### Calculated density of states near the Fermi level and work function of films with (001) faces that contain silicon

The 14 films with (001) faces that contain silicon in the table below were treated with PBE in CP2K, and their calculated density of states near the Fermi level and work function are listed.

```
crystal,crystal structure,film,DOS within 0.2 eV of the Fermi level (states/eV per atom),work function (eV)
Ni2RuSi6(001),Immm,11.7 Å,0.42,4.9
Al3Pt4Si(001),–,"10 Å, Si at the surface",0.37,4.8
CoNiSi2(001),P2_1,13.4 Å,0.49,4.7
Ni4Si3Ge(001),–,"11 Å, Ge at the surface",0.40,4.6
NiPdSi2(001),P2_1/m,11.8 Å,0.43,4.5
NiSi(001),Pnma,14.1 Å,0.43,4.5
ZrSi2(001),Cmcm,3.7 Å,0.54,4.4
Ni4SiGe3(001),–,"12 Å, Si at the surface",0.46,4.4
NbPdSi(001),Pnma,7.5 Å,0.84,4.3
TiSiSn(001),–,"7 Å, Sn at the surface",0.69,4.2
ZrTa2Si6(001),C222,6.7 Å,0.87,4.2
TiCoSi(001),Pnma,3.4 Å,1.16,3.9
TaW2Si2Ge(001),–,"12 Å, Ta at the surface",0.45,3.6
BaSi(001),–,"10 Å, Ba at the surface",0.68,2.4
```

- Of the crystals considered, TiCoSi(001) has the highest density of states near the Fermi level, at 1.16 states/eV per atom, whereas Al3Pt4Si(001), at 0.37 states/eV per atom, has the lowest.
- Crystals with a higher density of states near the Fermi level generally have a smaller work function.
- NbPdSi(001) and TaW2Si2Ge(001) depart from this pattern: with 0.84 states/eV per atom against 0.45 states/eV per atom, NbPdSi(001) has the higher density of states near the Fermi level, yet its work function of 4.3 eV is larger than the 3.6 eV found for TaW2Si2Ge(001).
- Crystals that contain nickel, of which there are 6, show a mean density of states near the Fermi level of 0.44 states/eV per atom, against 0.70 states/eV per atom for the rest of the table.